# Barium-doped crystals and their calculated substitution energy, distance to the site's neighbours and change in volume per atom

Calculations with PET-MAD-S 1.6 in UPET 0.3.1 give the substitution energy, distance to the site's neighbours and change in volume per atom for the 7 barium-doped crystals in the table below.

```
crystal     crystal structure                      defect  substitution energy (eV)  mean distance to neighbours (Å)  change in volume (%)
LaAlTe3                 I-4m2  Ba-doped, cell of 25 atoms                      0.46                           3.3455                 1.890
SrSi2                I4_1/amd  Ba-doped, cell of 30 atoms                      0.14                           3.3710                 1.256
LaVGe3               P6_3/mmc  Ba-doped, cell of 30 atoms                      1.23                           3.2228                 1.038
Sr2TiRuO6              P4/mmm  Ba-doped, cell of 40 atoms                      0.19                           2.8089                 0.799
KAu5                   P6/mmm  Ba-doped, cell of 36 atoms                     −1.57                           3.5655                 0.588
Rb2KAu3Sb2               R-3m  Ba-doped, cell of 32 atoms                     −0.80                           4.0737                −0.921
CsOs2O6                 Fd-3m  Ba-doped, cell of 36 atoms                     −2.49                           2.9609                −1.031
```

Crystals with a higher substitution energy mostly have a larger change in volume per atom as well. One exception: Ba-doped LaVGe3 has a higher substitution energy than Ba-doped LaAlTe3 (1.23 eV against 0.46 eV), while its change in volume per atom is smaller (1.038 % against 1.890 %). The change in volume per atom is largest for Ba-doped LaAlTe3, at 1.890 %, and smallest for Ba-doped CsOs2O6, at −1.031 %.